The table lists distance to the site's neighbours, maximum gap near the Fermi level and change in volume per atom for 14 point defects in crystals that contain oxygen, calculated with PBEsol in VASP.

| crystal | crystal structure | defect | mean distance to neighbours (Å) | max. gap near the Fermi level (eV) | change in volume (%) |
|---|---|---|---|---|---|
| Mg4TiSiO8 | P3m1 | 6.25% F | 2.007 | 4.316 | 0.9 |
| MgZnSi2O6 | R3 | Ag-doped, cell of 40 atoms | 2.119 | 3.308 | 1.9 |
| MgHfTiO5 | C2/m | Zr-doped, cell of 48 atoms | 2.085 | 2.969 | 0.2 |
| SrO | rock salt | Ba-doped, cell of 32 atoms | 2.649 | 2.919 | 1.4 |
| SiO2 | C2 | H-doped, cell of 24 atoms | 1.960 | 2.676 | 0.9 |
| BaLi2MgAsPO8 | P3 | 16.7% Hg | 2.402 | 2.224 | 4.3 |
| TiCd2SnO6 | R3 | Ga-doped, cell of 40 atoms | 2.020 | 2.216 | −1.3 |
| NaLaO2 | R-3m | Hg-doped, cell of 28 atoms | 2.755 | 2.066 | 1.3 |
| Mg2ZnO3 | I4/mmm | P-doped, cell of 30 atoms | 2.305 | 1.849 | 6.0 |
| NbNO | P2_1/c | Cl-doped, cell of 24 atoms | 2.380 | 1.510 | 4.0 |
| PbTiO3 | P4mm | Se-doped, cell of 30 atoms | 2.504 | 0.949 | 1.1 |
| Ti2GaCuO6 | R3 | Co-doped, cell of 40 atoms | 2.068 | 0.344 | −0.4 |
| CuRhO2 | R-3m | Mn-doped, cell of 28 atoms | 2.013 | 0.292 | −0.8 |
| MgCr2O4 | spinel | 12.5% Mn | 2.023 | 0.202 | 0.4 |

Mg4TiSiO8 with 6.25% F has the largest maximum gap near the Fermi level in the table, 4.316 eV, and MgCr2O4 with 12.5% Mn the smallest, 0.202 eV. Here the maximum gap near the Fermi level says little about the change in volume per atom.